The volume per atom and birefringence given here for 8 crystals that contain zirconium are results of PBEsol calculations carried out with the unnamed code. Unlike the other values, the mean atomic mass is obtained from the formula alone.

\begin{tabular}{lrrr}
\hline
crystal & volume per atom (Å³) & mean atomic mass (u) & birefringence, extraordinary less ordinary index \\
\hline
ZrO2 (P4\_2/nmc) & 11.1 & 41.07 & -0.1300 \\
Zr3SnO8 (I-42m) & 11.2 & 43.36 & -0.1108 \\
ZrSnO4 (I4\_1/a) & 11.4 & 45.66 & -0.0985 \\
ZrSn3O8 (I-42m) & 11.4 & 47.95 & -0.0762 \\
BaSrZr2O6 (R3m) & 14.4 & 50.34 & -0.0050 \\
Ba2ZrTiO6 (Fm-3m) & 13.5 & 50.97 & 0.0000 \\
BaZrO3 (cubic perovskite) & 14.6 & 55.31 & 0.0000 \\
ZrHfO4 (P-4m2) & 11.0 & 55.62 & -0.1209 \\
\hline
\end{tabular}

Where the volume per atom is larger, the birefringence is usually higher too. This does not hold for ZrO2 and ZrHfO4. The volume per atom of ZrO2 is larger, 11.1 Å³ against 11.0 Å³, while its birefringence is lower, -0.1300 against -0.1209.